Table of elastic constant C11, Young's modulus, elastic constant C44 and formation energy for crystals that contain nickel

The following table gives elastic constant C11, Young's modulus, elastic constant C44 and formation energy for 17 crystals that contain nickel. Each value is a calculated one. The method is MACE-MPA-0, and the program is MACE 0.3.16.

| crystal | C11 (GPa) | Young's modulus (GPa) | C44 (GPa) | formation energy (eV/atom) |
|---|---|---|---|---|
| Ni3Ag2 (R-3m) | 229.83 | 122.06 | 30.86 | 0.217 |
| Ni7Ru (Fm-3m) | 298.52 | 253.58 | 132.47 | 0.077 |
| InNi3Bi (P-6m2) | 152.31 | 103.08 | 36.33 | 0.065 |
| Co2Ni2Cu (R-3m) | 352.93 | 240.81 | 77.46 | 0.037 |
| MnNi6Pd5 (P4/mmm) | 251.26 | 177.06 | 112.35 | 0.014 |
| MnFe7Ni5Ir (P4mm) | 316.25 | 231.77 | 121.54 | −0.010 |
| FeNi (P4/mmm) | 313.05 | 224.41 | 114.97 | −0.051 |
| Fe3Ni4Pt (R-3m) | 307.79 | 210.96 | 72.61 | −0.055 |
| TiNiWMo (F-43m) | 272.69 | 172.01 | 80.63 | −0.071 |
| AlNiCu2 (R3m) | 208.64 | 138.22 | 54.84 | −0.105 |
| TiFe2Co2Ni7 (P-4m2) | 289.39 | 259.44 | 134.89 | −0.166 |
| Mn2Ni3Pt3 (P4mm) | 301.33 | 248.23 | 121.08 | −0.252 |
| V4GaNi4Si3 (P-43m) | 214.90 | 155.78 | 67.80 | −0.272 |
| Ni2Si3Ge (Pn-3m) | 199.39 | 116.84 | 42.41 | −0.275 |
| Ni3PtSi8 (R-3m) | 190.33 | 99.34 | 36.25 | −0.348 |
| Co2Ni2PtSi10 (R3m) | 239.41 | 131.71 | 42.31 | −0.425 |
| Zr3Al3NiCu2 (P-62m) | 178.70 | 146.52 | 80.72 | −0.528 |

The elastic constant C11 ranges from 152.31 GPa for InNi3Bi to 352.93 GPa for Co2Ni2Cu. The Young's modulus and the elastic constant C11 tend to rise together. A higher Young's modulus usually goes with a higher elastic constant C11. An exception is TiFe2Co2Ni7. Its Young's modulus of 259.44 GPa is higher than the 231.77 GPa of MnFe7Ni5Ir. Its elastic constant C11 of 289.39 GPa is lower than the 316.25 GPa of MnFe7Ni5Ir. Among these crystals, 4 contain iron. Their mean elastic constant C11 is 306.62 GPa. For the rest it is 237.71 GPa.

Not all of these crystals may be possible to make. The calculations do not settle this, and some exist only on paper.